The table lists the maximum gap near the Fermi level and maximum atomic spin moment of 16 point defects in crystals that contain oxygen, calculated with r2SCANh in the unnamed plane-wave code. Geometries were relaxed with r2SCAN before the runs reported here.

| crystal | crystal structure | defect | max. gap near the Fermi level (eV) | max. spin moment of an atom (μB) |
|---|---|---|---|---|
| Ba2MnMoO6 | Fm-3m | Mn interstitial, cell of 31 atoms | 0.32 | 4.09 |
| WO3 | P6/mmm | 11.1% Cu | 0.40 | 1.21 |
| Zr2HfTiO8 | I-4 | Ti vacancy, cell of 47 atoms | 2.02 | 0.79 |
| Ni2SiO4 | spinel | Se-doped, cell of 28 atoms | 2.15 | 1.75 |
| MgMoO4 | C2/m | Ag-doped, cell of 24 atoms | 2.52 | 0.53 |
| LaYNb2O8 | C2 | Nb vacancy (site 2 of 2), cell of 23 atoms | 2.62 | 0.32 |
| AlGa3O6 | R3 | 16.7% Ge | 2.88 | 0.21 |
| ZrTi3O8 | Pm | Ti interstitial, cell of 25 atoms | 2.89 | 0.66 |
| Sc2AlGaO6 | Cm | Sc vacancy (6-fold site), cell of 29 atoms | 3.10 | 0.78 |
| Na2MgC2O6 | R-3 | Cl-doped, cell of 44 atoms | 3.43 | 0.18 |
| CaMoO4 | I4_1/a | V-doped, cell of 48 atoms | 3.73 | 0.24 |
| AlBO3 | R-3c | Sn-doped, cell of 40 atoms | 3.77 | 0.22 |
| Ca2SnO4 | Pbam | Ga-doped, cell of 56 atoms | 3.84 | 0.13 |
| CaO2 | C2/c | Na-doped, cell of 54 atoms | 4.23 | 0.13 |
| Mg2SiO4 | spinel | In-doped, cell of 56 atoms | 4.36 | 0.23 |
| NaCNO | R3m | Na vacancy, cell of 51 atoms | 5.53 | 0.04 |

As the maximum gap near the Fermi level rises, the maximum atomic spin moment mostly drops, though not in every case. Compare the Sc vacancy in Sc2AlGaO6 and the Nb vacancy in LaYNb2O8: the Sc vacancy in Sc2AlGaO6 has the larger maximum gap near the Fermi level, 3.10 eV against 2.62 eV, yet its maximum atomic spin moment of 0.78 μB is larger than the 0.32 μB found for the Nb vacancy in LaYNb2O8. The largest maximum atomic spin moment in the table belongs to the Mn interstitial in Ba2MnMoO6 (4.09 μB), the smallest to the Na vacancy in NaCNO (0.04 μB). For the 3 crystals that contain molybdenum, the mean maximum atomic spin moment is 1.62 μB, compared with 0.51 μB for all other entries.